**A table of point defects in crystals that contain oxygen with their maximum gap near the Fermi level and maximum atomic spin moment**

For 13 point defects in crystals that contain oxygen, the maximum gap near the Fermi level and maximum atomic spin moment were calculated with r2SCAN+D3(BJ)-ATM, using the unnamed plane-wave code, and are collected in the table that follows. The structures on which these results rest had been relaxed with PBEsol beforehand.

```
crystal,crystal structure,defect,max. gap near the Fermi level (eV),max. spin moment of an atom (μB)
Gd2O3,P-3m1,"La-doped, cell of 30 atoms",4.136,6.835
La2LuYO6,Pm,"La vacancy (site 1 of 2), cell of 29 atoms",3.874,0.504
TaNbAl2O8,Cm,"Cd-doped, cell of 36 atoms",3.390,0.334
La2O3,C2/m,"16.7% Ba, −4.5% biaxial strain in the (11-20) plane",3.232,0.580
Mg3Zn2O5,R-3m,"Mg vacancy (site 2 of 2), cell of 39 atoms",3.140,0.173
TiSi2O6,C2,"Er-doped, cell of 36 atoms",2.562,3.215
Zn4SiSnO8,I-4,"Li-doped, cell of 28 atoms",2.495,0.103
Ti2SnO6,C2,"H interstitial, cell of 37 atoms",2.454,0.130
ScInSi2O7,C2,"Sb-doped, cell of 33 atoms",2.222,0.226
HfGeO4,P6_3mc,"As-doped, cell of 36 atoms",2.011,0.335
ZrHfSi2O8,Cm,"V-doped, cell of 36 atoms",1.527,0.705
MgZn3O4,Cm,"N-doped, −2.4% biaxial strain in the (11-20) plane, cell of 32 atoms",0.784,0.540
MgZn4Cd3O8,Cm,12.5% Cu,0.435,0.654
```

The maximum atomic spin moment ranges from 0.103 μB for Li-doped Zn4SiSnO8 to 6.835 μB for La-doped Gd2O3. No clear tendency links the maximum gap near the Fermi level with the maximum atomic spin moment in this set of crystals.